For 11 crystals that contain selenium, we calculated the formation energy, Poisson's ratio and Debye temperature with PET-MAD-S 1.6 as implemented in UPET.

```
crystal,formation energy (eV/atom),Poisson's ratio,elastic Debye temperature (K)
Hg4TeSe3 (Pmm2),-0.241,0.3727,133.11
Hg6Se5S (P3m1),-0.248,0.3627,148.69
Sn6Te3Se2S (C2/m),-0.336,0.2755,208.83
Sn6Te2Se3S (C2/m),-0.354,0.2861,208.96
Sn3SeS2 (P-3m1),-0.419,0.2820,252.87
Zn3Hg5Se4S4 (Cm),-0.463,0.3566,183.03
ZnHgSeS (P3m1),-0.552,0.3418,204.53
InCuSeS (Pmm2),-0.601,0.3425,244.44
Cd5HgTeSe5 (Cm),-0.641,0.3557,168.22
CsSbSe2 (P2/c),-0.828,0.3474,94.44
ZnCdSeS (Pmm2),-0.850,0.3336,245.76
```

There is a tendency for the Poisson's ratio to be lower where the Debye temperature is higher. The tendency does not hold for ZnCdSeS and Sn6Te3Se2S. Although ZnCdSeS has a higher Debye temperature, 245.76 K compared with 208.83 K, its Poisson's ratio of 0.3336 is higher than the 0.2755 of Sn6Te3Se2S.